**A table of crystals of the WC type with their lattice parameter c, Fermi velocity and mean nearest-neighbour distance**

Let us work through a set of 12 crystals of the WC type. Their lattice parameter c, Fermi velocity and mean nearest-neighbour distance were calculated with SIESTA 5.4.2 at the WC level and are listed below.

```json
[
  {"crystal": "AgAu", "c (Å)": 4.746, "mean Fermi velocity (×10⁵ m/s)": 12.755, "mean nearest-neighbour distance (Å)": 2.889},
  {"crystal": "LiPt", "c (Å)": 4.214, "mean Fermi velocity (×10⁵ m/s)": 8.743, "mean nearest-neighbour distance (Å)": 2.630},
  {"crystal": "LiPd", "c (Å)": 4.148, "mean Fermi velocity (×10⁵ m/s)": 7.607, "mean nearest-neighbour distance (Å)": 2.610},
  {"crystal": "MoP", "c (Å)": 3.186, "mean Fermi velocity (×10⁵ m/s)": 6.251, "mean nearest-neighbour distance (Å)": 2.449},
  {"crystal": "TaAl", "c (Å)": 4.610, "mean Fermi velocity (×10⁵ m/s)": 5.954, "mean nearest-neighbour distance (Å)": 2.852},
  {"crystal": "NiMo", "c (Å)": 4.249, "mean Fermi velocity (×10⁵ m/s)": 4.391, "mean nearest-neighbour distance (Å)": 2.625},
  {"crystal": "HfN", "c (Å)": 2.882, "mean Fermi velocity (×10⁵ m/s)": 3.485, "mean nearest-neighbour distance (Å)": 2.285},
  {"crystal": "FeNi", "c (Å)": 4.077, "mean Fermi velocity (×10⁵ m/s)": 3.430, "mean nearest-neighbour distance (Å)": 2.478},
  {"crystal": "ZrN", "c (Å)": 2.903, "mean Fermi velocity (×10⁵ m/s)": 3.196, "mean nearest-neighbour distance (Å)": 2.311},
  {"crystal": "MnCo", "c (Å)": 3.911, "mean Fermi velocity (×10⁵ m/s)": 3.166, "mean nearest-neighbour distance (Å)": 2.410},
  {"crystal": "CoCu", "c (Å)": 4.175, "mean Fermi velocity (×10⁵ m/s)": 3.141, "mean nearest-neighbour distance (Å)": 2.460},
  {"crystal": "VC", "c (Å)": 2.663, "mean Fermi velocity (×10⁵ m/s)": 2.765, "mean nearest-neighbour distance (Å)": 2.103}
]
```

Reading down the lattice parameter c column, AgAu has the largest value at 4.746 Å, and VC has the smallest at 2.663 Å. Comparing the columns, crystals with a larger mean nearest-neighbour distance mostly have a larger lattice parameter c as well. Compare LiPt and NiMo. LiPt has the larger mean nearest-neighbour distance, 2.630 Å against 2.625 Å. But its lattice parameter c, 4.214 Å, is smaller than the 4.249 Å of NiMo. A useful pair to look at is MoP and CoCu. With a mean nearest-neighbour distance of 2.449 Å and 2.460 Å they are close, yet the lattice parameter c is 3.186 Å for MoP and 4.175 Å for CoCu.